### A table of shear modulus, Debye temperature and mean nearest-neighbour distance for crystals of space group R-3 that contain oxygen

I calculated the shear modulus, Debye temperature and mean nearest-neighbour distance of 11 crystals of space group R-3 that contain oxygen with MACE-MPA-0, using MACE, and the values are collected below.

| crystal | shear modulus (GPa) | elastic Debye temperature (K) | mean nearest-neighbour distance (Å) |
|---|---|---|---|
| Li2TaAsO6 | 107 | 641.51 | 1.902 |
| La4ZrSi2O12 | 64 | 457.92 | 1.972 |
| CaY2CrO6 | 37 | 398.57 | 2.045 |
| HfZnO3 | 25 | 258.22 | 2.050 |
| ZrCoO3 | 58 | 473.82 | 2.068 |
| Sc3InO6 | 76 | 580.49 | 2.087 |
| Sr6Li2SbAsO12 | 51 | 441.03 | 2.119 |
| BaY2FeO6 | 25 | 298.32 | 2.133 |
| Sr2LaIrO6 | 32 | 300.77 | 2.141 |
| BaSnO3 | 33 | 304.10 | 2.204 |
| KBiO3 | 21 | 247.56 | 2.260 |

Of all entries, Li2TaAsO6 shows the highest shear modulus, at 107 GPa, while the lowest shear modulus belongs to KBiO3, at 21 GPa. As a tendency, I see a higher shear modulus in the crystals whose Debye temperature is higher. Compared with La4ZrSi2O12, ZrCoO3 has a higher Debye temperature (473.82 K against 457.92 K) and still a shear modulus that is lower (58 GPa against 64 GPa).